Calculated net spin moment per atom, surface energy and mean nearest-neighbour distance of films with (010) faces

The table lists the net spin moment per atom, surface energy and mean nearest-neighbour distance of 10 films with (010) faces, which I calculated with PBE in GPAW.

| crystal | crystal structure | film | net moment per atom (μB) | surface energy (J/m²) | mean nearest-neighbour distance (Å) |
|---|---|---|---|---|---|
| MnCoP(010) | Pnma | 6.9 Å | 0.999 | 2.1 | 2.2517 |
| FeNi(010) | P4/mmm | 3.6 Å | 1.845 | 2.2 | 2.4029 |
| FeCo(010) | Cmmm | 4.0 Å | 2.294 | 2.2 | 2.3971 |
| NbMnB2(010) | Amm2 | 4.8 Å | 0.575 | 3.3 | 1.9882 |
| Fe3Co(010) | Cmmm | 8.1 Å | 2.414 | 2.4 | 2.4345 |
| FeCoB2(010) | Amm2 | 7.2 Å | 0.421 | 3.2 | 1.9388 |
| CoNiF4(010) | Cmmm | 13.3 Å | 0.833 | 0.5 | 2.0134 |
| NbMn(010) | Cmmm | 11.3 Å | 0.421 | 1.9 | 2.5733 |
| VO2(010) | Pnma | 5.8 Å | 0.333 | 0.2 | 1.7834 |
| TaVO4(010) | Cmmm | 13.5 Å | 0.333 | 0.5 | 1.9727 |

The mean net spin moment per atom is 1.744 μB for the 4 crystals that contain iron and 0.582 μB for the remaining ones. Crystals with a larger net spin moment per atom mostly have a larger mean nearest-neighbour distance as well. One exception is MnCoP(010): its net spin moment per atom is larger than that of NbMn(010) (0.999 μB against 0.421 μB), yet its mean nearest-neighbour distance is smaller (2.2517 Å against 2.5733 Å).